Here are 15 crystals that contain calcium, each with its band gap, shear modulus, Debye temperature and effective hole mass as calculated by PBE. The calculations were run in the unnamed code. With PBE, calculated band gaps usually come out smaller than those found in measurements.

```
crystal                band gap (eV)  shear modulus (GPa)  elastic Debye temperature (K)  hole mass (mₑ)
Ca3PbF8 (P4/mmm)               4.715                 32.3                          364.4            3.10
SrCaZr2O6 (Cmmm)               3.275                 89.3                          589.0            1.29
CaMgGe (half-Heusler)          0.711                 28.4                          347.0            1.02
CaHfAl2O6 (P4/mmm)             2.213                131.3                          708.3            0.83
CaTiSO2 (P3m1)                 1.346                 43.5                          482.2            0.80
BaCa3Zn2N4 (Amm2)              0.439                 29.6                          341.8            0.68
CaTiSeO2 (P3m1)                0.662                 38.2                          399.6            0.57
CaZr2PbO6 (Cmmm)               2.980                 81.9                          497.8            0.54
Ca2CdHgS4 (P3m1)               0.883                  9.0                          170.1            0.37
CaMg2AsN (C2/m)                0.648                 24.9                          359.6            0.32
Ca2Mg4As3N (Cm)                0.560                 30.4                          364.8            0.31
Ca2YInTe5 (P2_1)               0.838                 13.1                          165.6            0.31
Ca2Be4AsP3 (Cm)                0.659                 56.2                          572.7            0.26
CaBe2AsP (C2/m)                0.616                 53.2                          521.2            0.25
Ca2Be4As3P (Cm)                0.622                 50.0                          476.7            0.23
```

No crystal here exceeds CaHfAl2O6 in Debye temperature, which reaches 708.3 K, and none falls below Ca2YInTe5, at 165.6 K. The shear modulus and the Debye temperature are broadly linked, in that crystals with a higher shear modulus mostly show a higher Debye temperature. One exception is BaCa3Zn2N4. Its shear modulus of 29.6 GPa is higher than the 24.9 GPa of CaMg2AsN, but its Debye temperature, at 341.8 K, is lower than that of CaMg2AsN, at 359.6 K. The 5 crystals that contain oxygen have a mean Debye temperature of 535.4 K, while the rest average 368.4 K.